**Results for crystals of space group P4mm that contain arsenic: band gap and lattice parameter c**

Below are the band gap and lattice parameter c of 6 crystals of space group P4mm that contain arsenic. All values come from calculations with PBE in SIESTA.

```
crystal	band gap (eV)	c (Å)
Ca2Li2SbAs	0.7	7.149
Na2Ca2SbAs	0.9	7.552
CsLu2AsC	0.8	7.558
CsY2AsC	0.4	7.520
CsLa2AsC	0.0	7.307
Ca2Hg2SbAs	0.0	5.887
```

On the whole, the band gap and the lattice parameter c rise together: where the band gap is larger, the lattice parameter c is mostly larger too. An exception can be seen in Ca2Li2SbAs and CsY2AsC. With a band gap of 0.7 eV against 0.4 eV, Ca2Li2SbAs has the larger band gap, and still its lattice parameter c is smaller: 7.149 Å against 7.520 Å for CsY2AsC.

PBE usually underestimates band gaps compared with measurement.